Calculated Young's modulus and elastic constant C33 for crystals of three elements

For 13 crystals of three elements, Young's modulus and elastic constant C33 were calculated with PET-OMAD-S, using UPET. The results are collected below. The mean atomic mass is not a calculated result. It follows from the chemical formula.

| crystal | structure | mean atomic mass (u) | Young's modulus (GPa) | C33 (GPa) |
|---|---|---|---|---|
| CdSiN2 | P3m1 | 42.13 | 175.75 | 393 |
| Nb2WMo2 | R-3m | 112.31 | 204.04 | 297 |
| ScInN2 | P4/nmm | 46.95 | 280.04 | 290 |
| AlGa4P5 | R3m | 46.07 | 111.98 | 156 |
| Pd2PtBi3 | R-3c | 172.48 | 76.51 | 153 |
| SrZn2Cu3 | P6/mmm | 68.17 | 88.47 | 149 |
| La3C2I | P-3m1 | 94.61 | 51.60 | 94 |
| LaMg4Si3 | P4/mmm | 40.05 | 80.96 | 90 |
| LiAlS2 | R3m | 24.51 | 51.25 | 59 |
| CaLiY6 | P-6m2 | 72.56 | 38.89 | 58 |
| AlGaBi2 | P-4m2 | 128.67 | 50.63 | 58 |
| LiPt2S3 | R-3m | 82.21 | 34.35 | 43 |
| InAgI2 | I4/mcm | 119.12 | 20.30 | 32 |

The elastic constant C33 ranges from 32 GPa for InAgI2 to 393 GPa for CdSiN2. For most crystals, the higher the Young's modulus, the higher the elastic constant C33. ScInN2 and CdSiN2 go against this. ScInN2 has the higher Young's modulus (280.04 GPa against 175.75 GPa), yet its elastic constant C33, 290 GPa, is lower than that of CdSiN2, 393 GPa.